The table lists the mean nearest-neighbour distance, minimum direct gap, density and maximum zone-centre phonon frequency without LO shift of 10 crystals of three elements, calculated with HISS+SOC in the unnamed code.

\begin{tabular}{lrrrr}
\hline
crystal & mean nearest-neighbour distance (Å) & minimum direct gap (eV) & density (g/cm³) & max. phonon at Γ, no LO shift (cm⁻¹) \\
\hline
BaW2Se6 (C2/m) & 2.530 & 1.25 & 6.4 & 304.2 \\
CuBSe2 (I-42d) & 2.152 & 2.71 & 5.7 & 633.7 \\
SrW2O6 (C2/m) & 1.952 & 3.13 & 7.4 & 822.3 \\
GaCuS2 (I-42d) & 2.286 & 2.88 & 4.4 & 380.7 \\
BaW2O6 (C2/m) & 1.972 & 3.08 & 7.4 & 813.6 \\
MgBi2O6 (C2/m) & 1.995 & 2.68 & 7.5 & 748.7 \\
MgGeP2 (I-42d) & 2.370 & 2.35 & 3.0 & 406.8 \\
MgP2O6 (C2/m) & 1.566 & 8.77 & 3.0 & 1337.8 \\
MgSb2O6 (C2/m) & 1.913 & 4.62 & 5.6 & 860.5 \\
BaW2S6 (C2/m) & 2.402 & 1.89 & 5.2 & 450.7 \\
\hline
\end{tabular}

The maximum zone-centre phonon frequency without LO shift is highest for MgP2O6 and lowest for BaW2Se6, with values of 1337.8 cm⁻¹ and 304.2 cm⁻¹. The maximum zone-centre phonon frequency without LO shift mostly runs against the mean nearest-neighbour distance. A crystal whose mean nearest-neighbour distance is larger usually has a lower maximum zone-centre phonon frequency without LO shift. An exception appears with BaW2S6, whose mean nearest-neighbour distance of 2.402 Å exceeds that of GaCuS2 (2.286 Å). Its maximum zone-centre phonon frequency without LO shift, 450.7 cm⁻¹, is nevertheless higher than that of GaCuS2, 380.7 cm⁻¹. The maximum zone-centre phonon frequency without LO shift decreases step by step down the group: BaW2O6 813.6 cm⁻¹, BaW2S6 450.7 cm⁻¹, BaW2Se6 304.2 cm⁻¹. The mean maximum zone-centre phonon frequency without LO shift is 916.6 cm⁻¹ for the 5 crystals that contain oxygen and 435.2 cm⁻¹ for all others.